# Table of formation energy and minimum optical phonon frequency for crystals that contain tin

We computed the formation energy and minimum optical phonon frequency of 11 crystals that contain tin at the PBE level in VASP, and the table gathers the values.

```
crystal    structure  formation energy (eV/atom)  min. optical phonon at Γ (cm⁻¹)
Sr2HfSnO6       P4/m                     -2.8105                             54.4
SnSiO4          Pnc2                     -1.9957                            135.5
ZrSnPb2O6         Cm                     -1.9515                             33.7
ZnSnO3           R32                     -1.4991                             84.9
Cd2Sn3O8        C2/m                     -1.4579                             85.3
TiSnSe4        I-4m2                     -0.5129                            -73.0
ZnSnAsP         Pmm2                     -0.1846                             65.8
NiCu2Sn        F-43m                     -0.0443                            134.8
Si9Sn            I-4                      0.0449                            122.0
InSn2Sb      Heusler                      0.1028                             57.5
Si5Sn           P3m1                      0.1111                             67.8
```

Of all the entries, Si5Sn reaches the highest formation energy (0.1111 eV/atom), while Sr2HfSnO6 has the lowest formation energy (-2.8105 eV/atom). The formation energy and the minimum optical phonon frequency do not appear to be related in any systematic way here. Of the crystals listed, 5 contain oxygen. Their formation energy averages -1.9429 eV/atom, against -0.0805 eV/atom for the remaining ones.

The phonon frequencies in the table follow the usual convention, with imaginary frequencies given a negative sign. A structure with such a frequency is not stable in this form.